The table below lists the shear modulus and longitudinal speed of sound of 16 crystals that contain sulfur, as calculated with PET-OMat-S+D3(BJ) in UPET 0.3.1.

```
crystal        structure  shear modulus (GPa)  longitudinal speed of sound (km/s)
Ga4SeC2S             I-4                64.36                               5.977
Ca6SeS5            P-62m                37.81                               6.142
In4SeC2S             I-4                35.56                               4.633
Zn2SeS             P-4m2                30.67                               4.807
Ga3InS6               P1                23.13                               4.172
LuVS4           I4_1/amd                22.75                               4.723
ZnBeCdHgS4            Cm                22.47                               4.327
Ba3SrS6             Imm2                17.51                               3.862
Mg5ZnHg2Se4S4         P1                16.52                               4.174
Hg2SeS             P-4m2                15.66                               3.078
Cd2SeS             P-4m2                15.20                               3.776
Cd3TeSeS            P3m1                13.57                               3.480
Cd4Te3S             Pmm2                13.15                               3.287
MgCd6Hg5Te6S6       P31m                12.51                               3.177
Cd2HgTe2S           Imm2                12.15                               3.114
Mg4Te3S               Cm                11.99                               3.965
```

A tendency can be seen in the table: where the shear modulus is higher, the longitudinal speed of sound is usually higher too. If Hg2SeS is compared with Mg4Te3S, the tendency is seen to be reversed. The shear modulus of Hg2SeS (15.66 GPa) is higher than that of Mg4Te3S (11.99 GPa), whereas its longitudinal speed of sound (3.078 km/s) is lower than that of Mg4Te3S (3.965 km/s).